This table covers shear modulus, elastic constant C44, mean nearest-neighbour distance and maximum zone-centre phonon frequency without LO shift for 12 crystals of space group P3m1. The numbers come from calculations. They were run in MACE 0.3.16 with MACE-MPA-0.

| crystal | shear modulus (GPa) | C44 (GPa) | mean nearest-neighbour distance (Å) | max. phonon at Γ, no LO shift (cm⁻¹) |
|---|---|---|---|---|
| YZr2Hf | 39 | 37.17 | 3.18 | 122.99 |
| Mn5HgTe6 | 12 | 10.95 | 2.79 | 170.84 |
| InAgSe2 | 8 | 6.50 | 2.62 | 203.42 |
| Hg2SeS | 13 | 10.98 | 2.63 | 219.29 |
| Fe2Co3Ni | 54 | 47.32 | 2.49 | 238.73 |
| MnFeNi9Pt | 94 | 80.26 | 2.50 | 266.38 |
| Al3NiPt | 75 | 79.65 | 2.48 | 355.63 |
| WMoGeC | 77 | 66.35 | 2.31 | 457.25 |
| HfTaC | 75 | 42.83 | 2.23 | 473.75 |
| GaBP2 | 46 | 45.62 | 2.08 | 516.52 |
| MgZnHgO3 | 29 | 20.14 | 2.03 | 553.98 |
| Y6AlGaN8 | 36 | 71.41 | 2.06 | 570.31 |

Among these crystals, MnFeNi9Pt has the highest elastic constant C44. InAgSe2 has the lowest one. There is a trend here. Where the shear modulus is higher, the elastic constant C44 is mostly higher as well. HfTaC and Y6AlGaN8 break this trend. HfTaC has the higher shear modulus of the two, 75 GPa against 36 GPa. Yet its elastic constant C44 is lower: 42.83 GPa against 71.41 GPa.